### Calculated shear modulus and density for crystals that contain palladium

UPET calculations with PET-OMat-S gave the shear modulus and density of the 14 crystals that contain palladium set out in the table.

| crystal | shear modulus (GPa) | density (g/cm³) |
|---|---|---|
| PdSnTe2S2 (P2/m) | 16.1 | 5.93 |
| Ni2PdRuSi8 (P4/mmm) | 30.3 | 5.28 |
| La2Ga4NiPd (Amm2) | 32.3 | 7.17 |
| Co3PdSi8 (Pmmm) | 40.0 | 5.17 |
| Cu4Pd (I4/m) | 47.0 | 9.52 |
| CuPd3 (Cu3Au type) | 47.8 | 10.96 |
| Li2Cd2Pd3Pt9 (Fmm2) | 49.6 | 15.47 |
| Pd3Pt2IrSi3 (Pm) | 52.6 | 12.40 |
| NiPdPt6Si8 (Cm) | 63.2 | 10.86 |
| Co3PdSi4 (Pm) | 81.5 | 6.53 |
| Fe3Ni4Pd2Pt3 (Pmm2) | 82.7 | 12.64 |
| Pd3Ir2 (Immm) | 87.8 | 15.70 |
| Co2PdPt (Cmmm) | 88.3 | 13.03 |
| VPdPt (Fmm2) | 89.4 | 13.39 |

Taken across the table, the crystals with the higher density mostly show the higher shear modulus too. Compare CuPd3 and Co3PdSi4. Although CuPd3 has the higher density (10.96 g/cm³, with 6.53 g/cm³ for Co3PdSi4), its shear modulus is lower, at 47.8 GPa against 81.5 GPa. Splitting the table, the 6 crystals that contain platinum average 12.96 g/cm³ in density, and the rest average 8.28 g/cm³.